Table of Young's modulus and formation energy for crystals of space group P-43m

We calculated the Young's modulus and formation energy of 6 crystals of space group P-43m with LDA. The calculations were run in GPAW. The results are in the table.

```
crystal   Young's modulus (GPa)  formation energy (eV/atom)
Al4AsP3                  116.46                      -0.571
AlB3P4                   253.29                      -0.228
In4SbP3                   77.07                      -0.157
GaIn3Sb4                  62.45                      -0.098
Cu3SbTe4                  60.53                       0.051
TiSi3Ge4                  57.16                       0.250
```

- The highest Young's modulus belongs to AlB3P4, with 253.29 GPa. The lowest Young's modulus belongs to TiSi3Ge4, with 57.16 GPa.
- In most cases, a higher formation energy goes with a lower Young's modulus. There may be exceptions.
- AlB3P4 does not fit the trend when compared with Al4AsP3. It has the higher formation energy of the two (-0.228 eV/atom and -0.571 eV/atom). However, its Young's modulus is higher (253.29 GPa and 116.46 GPa).
- The 3 crystals that contain phosphorus have a mean Young's modulus of 148.94 GPa. For the rest, the mean is 60.05 GPa.